# Crystals of three elements: computed volume per atom and maximum atomic spin moment

Here are the calculated volume per atom and maximum atomic spin moment for 16 crystals of three elements, obtained with PBE+U in VASP 6.6.1. The mean atomic mass is not an output of the calculations but is fixed by the formula.

| crystal | volume per atom (Å³) | max. spin moment of an atom (μB) | mean atomic mass (u) |
|---|---|---|---|
| V2Sb3O8 (C2/c) | 14.1 | 1.55 | 46 |
| NaGdCl4 (P-1) | 27.0 | 6.85 | 54 |
| Gd4Ga16Co3 (P4/mmm) | 17.9 | 6.92 | 84 |
| MnS2O6 (P2_1/c) | 15.0 | 4.56 | 24 |
| SrEu2Cl6 (P4_2/mnm) | 34.2 | 6.74 | 67 |
| Mn2GeO5 (Cmc2_1) | 10.9 | 4.00 | 33 |
| ZnNi4O5 (C2/m) | 9.5 | 1.75 | 38 |
| ScFe7O12 (Cm) | 10.7 | 4.26 | 31 |
| V7SbO12 (C2/m) | 11.0 | 1.97 | 34 |
| EuIn6Fe6 (Immm) | 17.8 | 6.79 | 90 |
| Co2OF3 (Imma) | 11.3 | 3.05 | 32 |
| MnCu3O3 (P4_2/mnm) | 12.0 | 3.92 | 42 |
| Gd2Si3Ge (Pnma) | 20.8 | 6.91 | 79 |
| MnCd2O4 (I4_1/acd) | 11.9 | 3.14 | 49 |
| Li8MnO6 (R-3) | 8.3 | 3.15 | 14 |
| Cr3As2O8 (P2_1/c) | 13.7 | 3.75 | 33 |

As a tendency, a larger volume per atom goes with a higher mean atomic mass. Compare MnS2O6 with ZnNi4O5: volume per atom 15.0 Å³ against 9.5 Å³, mean atomic mass 24 u against 38 u. The volume per atom of MnS2O6 is larger, and still its mean atomic mass is lower.

NaGdCl4 is another exception. Its volume per atom is larger than that of EuIn6Fe6 (27.0 Å³ against 17.8 Å³), yet its mean atomic mass is lower (54 u against 90 u). The mean volume per atom is 11.7 Å³ for the 11 crystals that contain oxygen and 23.5 Å³ for the remainder. Of the crystals in the table, SrEu2Cl6 has the largest volume per atom, 34.2 Å³, and Li8MnO6 the smallest volume per atom, 8.3 Å³.